The table lists net spin moment per atom and density for 17 crystals that contain oxygen, calculated with PBEsol in VASP 6.6.1. Mean atomic mass: obtained from the formula, not computed.

```json
[
  {"crystal": "TiAlO3", "structure": "R3c", "net moment per atom (μB)": 0.20, "density (g/cm³)": 4.306, "mean atomic mass (u)": 24.57},
  {"crystal": "Li3Co2CuO6", "structure": "C2/m", "net moment per atom (μB)": 0.15, "density (g/cm³)": 5.059, "mean atomic mass (u)": 24.85},
  {"crystal": "LiMn3Zn2O8", "structure": "R3m", "net moment per atom (μB)": 0.57, "density (g/cm³)": 5.166, "mean atomic mass (u)": 30.75},
  {"crystal": "Ca2FeClO3", "structure": "P4/nmm", "net moment per atom (μB)": 0.59, "density (g/cm³)": 3.743, "mean atomic mass (u)": 31.35},
  {"crystal": "AlFeAs2O6", "structure": "R3m", "net moment per atom (μB)": 0.50, "density (g/cm³)": 4.514, "mean atomic mass (u)": 32.87},
  {"crystal": "NbV2MoO8", "structure": "Cmmm", "net moment per atom (μB)": 0.30, "density (g/cm³)": 5.518, "mean atomic mass (u)": 34.89},
  {"crystal": "NiAs2O4", "structure": "P4_2/mbc", "net moment per atom (μB)": 0.29, "density (g/cm³)": 4.807, "mean atomic mass (u)": 38.93},
  {"crystal": "HfTiNbVO8", "structure": "Pmmm", "net moment per atom (μB)": 0.14, "density (g/cm³)": 6.226, "mean atomic mass (u)": 41.52},
  {"crystal": "VSn3O8", "structure": "P2", "net moment per atom (μB)": 0.08, "density (g/cm³)": 6.495, "mean atomic mass (u)": 44.59},
  {"crystal": "NaLa2FeO6", "structure": "R-3", "net moment per atom (μB)": 0.30, "density (g/cm³)": 6.210, "mean atomic mass (u)": 45.26},
  {"crystal": "HfTiMo2O8", "structure": "P2/m", "net moment per atom (μB)": 0.33, "density (g/cm³)": 6.669, "mean atomic mass (u)": 45.52},
  {"crystal": "HfV2WO8", "structure": "Pmmm", "net moment per atom (μB)": 0.28, "density (g/cm³)": 7.501, "mean atomic mass (u)": 49.35},
  {"crystal": "HfNiO3", "structure": "R3c", "net moment per atom (μB)": 0.00, "density (g/cm³)": 8.704, "mean atomic mass (u)": 57.04},
  {"crystal": "Ba4TiTa2FeO12", "structure": "I4/mmm", "net moment per atom (μB)": 0.21, "density (g/cm³)": 7.586, "mean atomic mass (u)": 60.35},
  {"crystal": "CrBiO3", "structure": "P4mm", "net moment per atom (μB)": 0.60, "density (g/cm³)": 8.699, "mean atomic mass (u)": 61.79},
  {"crystal": "La2TiBiO6", "structure": "R3", "net moment per atom (μB)": 0.10, "density (g/cm³)": 6.689, "mean atomic mass (u)": 63.07},
  {"crystal": "Ho2TeO2", "structure": "P-3m1", "net moment per atom (μB)": 1.53, "density (g/cm³)": 8.765, "mean atomic mass (u)": 97.89}
]
```

The data give no consistent trend of density with net spin moment per atom. HfNiO3 has the smallest net spin moment per atom in the table, at 0.00 μB. The largest net spin moment per atom, 1.53 μB, is found for Ho2TeO2. For Ca2FeClO3 and CrBiO3, the net spin moment per atom is 0.59 μB and 0.60 μB respectively, nearly the same, whereas the density is 3.743 g/cm³ and 8.699 g/cm³.